Listed below are the density and volume per atom of 12 crystals that contain niobium, as calculated with PBE in VASP 6.6.1.

| crystal | structure | density (g/cm³) | volume per atom (Å³) |
|---|---|---|---|
| NbAsI | Cm | 6.3 | 25.810 |
| ScNb2AsS4 | P-3m1 | 4.6 | 19.783 |
| Ta3Nb3Pb2 | R32 | 13.2 | 19.393 |
| Nb3Al | Pm-3n | 7.3 | 17.503 |
| TaNb2WC2 | P3m1 | 11.6 | 13.699 |
| Sc2TaNbO8 | Cm | 5.2 | 13.066 |
| TaNbC2 | P-6 | 10.1 | 12.267 |
| ZrNb3N4 | Pm-3m | 8.0 | 11.109 |
| TiNbN2 | Imma | 6.8 | 10.351 |
| NbSi5C3N3 | P3m1 | 4.2 | 10.297 |
| Li2NbAsO6 | R-3 | 4.7 | 9.871 |
| TiNbVN3 | C2/c | 6.6 | 9.781 |

There is no clear connection between the volume per atom and the density of these crystals. Dividing the mean atomic mass by the volume per atom gives the density. For mass in u and volume in Å³, the factor 1.6605 turns this into g/cm³. Not all of these crystals may be possible to make, and calculations of this kind can't tell us which. Some exist only on paper.